The table gives gap between filled and empty levels and defect formation energy for 7 point defects in crystals that contain calcium, calculated with LDA in Quantum ESPRESSO 7.5.

| crystal | crystal structure | defect | gap between filled and empty levels (eV) | defect formation energy (eV) |
|---|---|---|---|---|
| CaF2 | fluorite | Ca interstitial, cell of 25 atoms | 0.64 | 16.811 |
| CaZrO3 | P3m1 | Zr vacancy, +2% biaxial strain in the (0001) plane, cell of 29 atoms | 0.49 | 13.011 |
| Ba2CaWO6 | I4/m | O vacancy (4-fold site), cell of 29 atoms | 0.00 | 6.508 |
| Sr2CaF6 | P-3m1 | Cu interstitial, cell of 37 atoms | 0.15 | 4.987 |
| CaClF | P4/nmm | Cl vacancy, +0.75% biaxial strain in the (001) plane, cell of 23 atoms | 0.24 | 4.883 |
| CsCaH3 | R-3m | Cs vacancy, −1% biaxial strain in the (111) plane, cell of 44 atoms | 0.00 | 3.881 |
| CaMg3O8 | R-3 | Ca-on-Mg antisite, cell of 24 atoms | 3.13 | -0.331 |

The table shows no clear tendency connecting defect formation energy with gap between filled and empty levels. At the ends of the defect formation energy range stand the Ca-on-Mg antisite in CaMg3O8, with -0.331 eV, and the Ca interstitial in CaF2, with 16.811 eV. The defects are neutral, and their energies are for atoms exchanged with the pure elements.